Table of maximum shift of a host atom, outward shift of the neighbours and defect formation energy: point defects in crystals that contain hafnium

For this table we calculated the maximum shift of a host atom, outward shift of the neighbours and defect formation energy of 14 point defects in crystals that contain hafnium, using PET-MAD-S 1.6 as implemented in UPET 0.3.1.

| crystal | crystal structure | defect | max. shift of a host atom (Å) | mean outward shift of neighbours (Å) | defect formation energy (eV) |
|---|---|---|---|---|---|
| HfTiN2 | P4/mmm | N vacancy (next to 4 Hf and 2 Ti), cell of 31 atoms | 0.0 | 0.00 | 3.15 |
| Hf4CN3 | Cmmm | C-on-N antisite (site 2 of 2), cell of 32 atoms | 0.0 | -0.02 | 1.29 |
| Hf4TiCN4 | R3m | C-on-N antisite (site 4 of 4), cell of 30 atoms | 0.0 | -0.02 | 1.42 |
| Hf3InN4 | Pm-3m | In-on-Hf antisite, cell of 64 atoms | 0.0 | 0.02 | 4.42 |
| Hf2V2SiGe | P4mm | Hf vacancy (13-fold site), cell of 23 atoms | 0.1 | -0.02 | 4.20 |
| HfTaNbC3 | Imm2 | C vacancy (site 2 of 3), cell of 29 atoms | 0.1 | 0.07 | 1.06 |
| HfTi3N4 | R-3m | Ti vacancy (site 2 of 2), cell of 31 atoms | 0.1 | 0.08 | 2.99 |
| Hf2NbC3 | I4/mmm | Hf vacancy, cell of 29 atoms | 0.1 | 0.05 | 7.73 |
| CaHfZnIr | F-43m | Ir-on-Zn antisite, cell of 32 atoms | 0.1 | -0.04 | -1.52 |
| HfTa4C5 | R-3m | Hf vacancy, cell of 39 atoms | 0.1 | 0.03 | 6.20 |
| ZrHfTi2Si8 | Amm2 | Si vacancy (site 4 of 6), cell of 35 atoms | 0.1 | 0.01 | 1.61 |
| HfAl2W3C2 | P3m1 | Hf-on-W antisite (site 3 of 3), cell of 32 atoms | 0.1 | 0.01 | -2.08 |
| Hf2Ti5IrSi8 | Pm | Ti vacancy (site 1 of 5), cell of 31 atoms | 0.2 | -0.12 | 2.42 |
| HfPtSi | Pnma | Pt-on-Si antisite, cell of 24 atoms | 0.2 | 0.04 | 0.55 |

The defect formation energy does not follow the outward shift of the neighbours in any obvious pattern within this set. Among the crystals in the table, the Ti vacancy in HfTi3N4 has the largest outward shift of the neighbours at 0.08 Å, and the Ti vacancy in Hf2Ti5IrSi8 has the smallest at -0.12 Å.